Crystals that contain tin: longitudinal speed of sound, minimum direct gap and Debye temperature

Take 6 crystals that contain tin. Their longitudinal speed of sound, minimum direct gap and Debye temperature, as listed below, were obtained from rev-vdW-DF2 calculations in CP2K 2026.2.

| crystal | longitudinal speed of sound (km/s) | minimum direct gap (eV) | elastic Debye temperature (K) |
|---|---|---|---|
| GeSnTeSe (R3m) | 3.4 | 0.4 | 210.43 |
| K2Sn2SbP (P3m1) | 3.4 | 0.3 | 204.57 |
| ScAuSn (half-Heusler) | 4.2 | 1.4 | 267.67 |
| SiSn (zinc blende) | 4.9 | 0.5 | 315.14 |
| SnC (zinc blende) | 5.9 | 1.1 | 466.05 |
| SrSnO3 (cubic perovskite) | 6.5 | 1.4 | 528.40 |

Put the minimum direct gap next to the Debye temperature. Where the minimum direct gap is larger, the Debye temperature is mostly higher as well. Compare ScAuSn with SnC. The minimum direct gap is 1.4 eV for ScAuSn and 1.1 eV for SnC. The Debye temperature is 267.67 K for ScAuSn and 466.05 K for SnC. So here the trend breaks, since the Debye temperature of ScAuSn is lower.